Table of distance to the site's neighbours and change in volume per atom for gold-doped crystals

The table lists 16 gold-doped crystals. For each, it gives the distance to the site's neighbours and change in volume per atom. All values were calculated with r2SCAN+D3(BJ)-ATM in the unnamed code.

```
crystal      crystal structure                      defect  mean distance to neighbours (Å)  change in volume (%)
ZnCu2SiSe4                 I-4  Au-doped, cell of 32 atoms                            2.544                   0.8
MgGeP2                   I-42d  Au-doped, cell of 40 atoms                            2.442                  -0.8
TiSe2                CdI2 type  Au-doped, cell of 27 atoms                            2.617                   0.5
Mg2Ge             antifluorite  Au-doped, cell of 24 atoms                            2.765                  -0.8
CdSiAs2                  I-42d  Au-doped, cell of 40 atoms                            2.544                  -0.6
Ta2O5                     Cmmm  Au-doped, cell of 28 atoms                            1.975                  -0.2
Si3N4                     P31c  Au-doped, cell of 28 atoms                            2.076                   3.2
HgO                       Pnma  Au-doped, cell of 32 atoms                            2.036                  -1.2
Cu2ZnSnSe4                 I-4  Au-doped, cell of 40 atoms                            2.577                   1.2
Mg5ZnO6                   Amm2  Au-doped, cell of 48 atoms                            2.233                   1.8
Zn3Cd3TeSe5               P3m1  Au-doped, cell of 48 atoms                            2.599                   0.4
LiTaO3                     R3c  Au-doped, cell of 70 atoms                            1.995                  -0.3
BeO                   P4_2/mnm  Au-doped, cell of 64 atoms                            2.086                   3.6
Cu2ZnSnS4                  I-4  Au-doped, cell of 32 atoms                            2.417                  -0.9
SrTiO3                  I4/mcm  Au-doped, cell of 40 atoms                            2.039                   1.3
ZrO2                  P4_2/nmc  Au-doped, cell of 48 atoms                            2.001                   1.7
```

The top value of the distance to the site's neighbours belongs to Au-doped Mg2Ge: 2.765 Å. The bottom value belongs to Au-doped Ta2O5: 1.975 Å. Sort the crystals by distance to the site's neighbours. The change in volume per atom then shows no clear order. 7 of the crystals contain oxygen. Their mean distance to the site's neighbours is 2.052 Å. For the others it is 2.509 Å. The distance to the site's neighbours of Au-doped HgO is 2.036 Å. The distance to the site's neighbours of Au-doped SrTiO3 is 2.039 Å, nearly the same. The change in volume per atom is -1.2 % for Au-doped HgO and 1.3 % for Au-doped SrTiO3.